This step of the workflow collects the bulk modulus, mean nearest-neighbour distance and maximum zone-centre phonon frequency without LO shift of 8 crystals of three elements, each calculated with PET-OMat-S using UPET.

```json
[
  {"crystal": "TaW3N4", "structure": "P-3m1", "bulk modulus (GPa)": 353.2, "mean nearest-neighbour distance (Å)": 2.19, "max. phonon at Γ, no LO shift (cm⁻¹)": 551.04},
  {"crystal": "NbReW2", "structure": "P4mm", "bulk modulus (GPa)": 275.4, "mean nearest-neighbour distance (Å)": 2.76, "max. phonon at Γ, no LO shift (cm⁻¹)": 243.61},
  {"crystal": "Ti3NbCo8", "structure": "P-4m2", "bulk modulus (GPa)": 183.8, "mean nearest-neighbour distance (Å)": 2.48, "max. phonon at Γ, no LO shift (cm⁻¹)": 361.02},
  {"crystal": "MnFeCo2", "structure": "I-4m2", "bulk modulus (GPa)": 127.2, "mean nearest-neighbour distance (Å)": 2.48, "max. phonon at Γ, no LO shift (cm⁻¹)": 248.18},
  {"crystal": "Zr4Si7Ge", "structure": "C2", "bulk modulus (GPa)": 117.2, "mean nearest-neighbour distance (Å)": 2.66, "max. phonon at Γ, no LO shift (cm⁻¹)": 341.33},
  {"crystal": "Si2Ge5C3", "structure": "R3m", "bulk modulus (GPa)": 101.5, "mean nearest-neighbour distance (Å)": 2.07, "max. phonon at Γ, no LO shift (cm⁻¹)": 727.86},
  {"crystal": "YCoS3", "structure": "cubic perovskite", "bulk modulus (GPa)": 90.0, "mean nearest-neighbour distance (Å)": 2.42, "max. phonon at Γ, no LO shift (cm⁻¹)": 289.29},
  {"crystal": "NaSmS2", "structure": "P4/mmm", "bulk modulus (GPa)": 60.4, "mean nearest-neighbour distance (Å)": 2.77, "max. phonon at Γ, no LO shift (cm⁻¹)": 260.16}
]
```

The maximum zone-centre phonon frequency without LO shift mostly runs against the mean nearest-neighbour distance, so that a larger mean nearest-neighbour distance tends to come with a lower maximum zone-centre phonon frequency without LO shift. One exception is Ti3NbCo8 compared with YCoS3: its mean nearest-neighbour distance is larger, 2.48 Å against 2.42 Å, but its maximum zone-centre phonon frequency without LO shift of 361.02 cm⁻¹ is higher than the 289.29 cm⁻¹ of YCoS3. Looking at the maximum zone-centre phonon frequency without LO shift column, Si2Ge5C3 comes out on top with 727.86 cm⁻¹ and NbReW2 at the bottom with 243.61 cm⁻¹.